## Films that contain titanium and their work function and density of states near the Fermi level

The table lists 6 films that contain titanium. For each one it gives the work function and density of states near the Fermi level. All values were calculated with BLYP in SIESTA. The structures used here come from an earlier relaxation with r2SCAN, which is another method.

```
crystal,crystal structure,film,work function (eV),DOS within 0.2 eV of the Fermi level (states/eV per atom)
Ti2N(001),rutile,6.0 Å,2.238,1.044
TiTaSi2(11-20),R-3m,5.4 Å,3.864,0.933
Ti5MoN6(100),C2/m,4.5 Å,2.797,0.745
ZrTi2N3(10-10),P-3m1,8.0 Å,3.232,0.546
TiNbO4(100),I-4m2,3.9 Å,3.670,0.462
HfTiCN(110),P4/mmm,6.6 Å,2.622,0.316
```

The density of states near the Fermi level spans from 0.316 states/eV per atom for HfTiCN(110) to 1.044 states/eV per atom for Ti2N(001). Density of states near the Fermi level and work function seem unrelated in this set of crystals. Neither follows the other in a clear way.